On the volume per atom and band gap of crystals of space group I-4m2

The table below lists the volume per atom and band gap of 10 crystals of space group I-4m2, as calculated with PBE in ABINIT 10.8.3.

```
crystal     volume per atom (Å³)  band gap (eV)
Ga5Sb4As                  28.715          0.000
Ga3As2P                   22.747          0.571
GeSnO4                    12.541          1.041
RbKSeBr6                  34.637          1.704
Ti2SiSnO8                 11.068          2.303
LaNbSi2O8                 12.106          2.305
YNbSi2O8                  11.294          2.633
HfTiSiGeO8                10.894          2.745
ScNbSi2O8                 10.611          2.866
Hf2TiSiO8                 11.664          3.730
```

The volume per atom ranged from 10.611 Å³ for ScNbSi2O8 to 34.637 Å³ for RbKSeBr6. Crystals with a larger volume per atom tended to have a smaller band gap.

This tendency did not hold for RbKSeBr6 and Ga3As2P. Although RbKSeBr6 had the larger volume per atom (34.637 Å³ against 22.747 Å³), its band gap of 1.704 eV was larger than the 0.571 eV of Ga3As2P. Averaged over the 7 crystals that contain oxygen, the volume per atom was 11.454 Å³, and over the remaining ones 28.700 Å³. The volume per atom increased steadily along the series ScNbSi2O8 10.611 Å³, YNbSi2O8 11.294 Å³, LaNbSi2O8 12.106 Å³, in which a single element was replaced by the one below it in the same group.